## Crystals that contain magnesium compared by formation energy and volume per atom

The table below gathers 10 crystals that contain magnesium and gives their formation energy and volume per atom, all calculated with r2SCAN in the unnamed plane-wave code.

```
crystal,structure,formation energy (eV/atom),volume per atom (Å³)
MgGa3Ni4,R-3m,-0.35,12.26
MgVPO6,Cm,-2.50,11.76
Mg2Ag,P6_3/mmc,0.20,20.34
MgNi3O4,Pm-3n,-1.48,9.19
MgAlSi,P4/nmm,0.00,17.78
Mg6Zn2GaN,P4/mmm,0.07,20.12
MgPd4O8,R-3m,-0.74,12.41
Sr2CaMgCu4P4,C2/m,-0.84,18.70
Mg2TaO3,P-3m1,-2.48,9.71
MgHfN2,I4_1/amd,-1.68,11.16
```

The highest formation energy in the table belongs to Mg2Ag, at 0.20 eV/atom, while MgVPO6 sits at the other end with -2.50 eV/atom. There is a general trend linking the two properties. Crystals whose volume per atom is larger mostly have a formation energy that is higher too.

The trend does not always hold. MgVPO6 has a larger volume per atom than MgNi3O4 (11.76 Å³ against 9.19 Å³), yet its formation energy is lower: -2.50 eV/atom compared with -1.48 eV/atom. Among the 4 entries that contain oxygen, the mean formation energy is -1.80 eV/atom, while for the others it is -0.43 eV/atom. Calculations of this kind cannot tell whether all of these crystals can actually be made, and some of them exist only on paper.